Below are calculated band gaps for 7 crystals with the wurtzite structure that contain oxygen. The values come from PBE calculations run in VASP 6.6.1. No calculation is involved in the mean atomic mass. It is fixed by the formula.

```
crystal  mean atomic mass (u)  band gap (eV)
AlO                      21.5           0.00
MnO                      35.5           0.00
CoO                      37.5           0.14
SrO                      51.8           2.19
SnO                      67.4           1.45
BaO                      76.7           2.13
PbO                     111.6           2.02
```

Across the table, mean atomic mass and band gap largely rise together. PbO has a higher mean atomic mass than SrO, 111.6 u against 51.8 u, but a smaller band gap, 2.02 eV against 2.19 eV. This runs against the trend.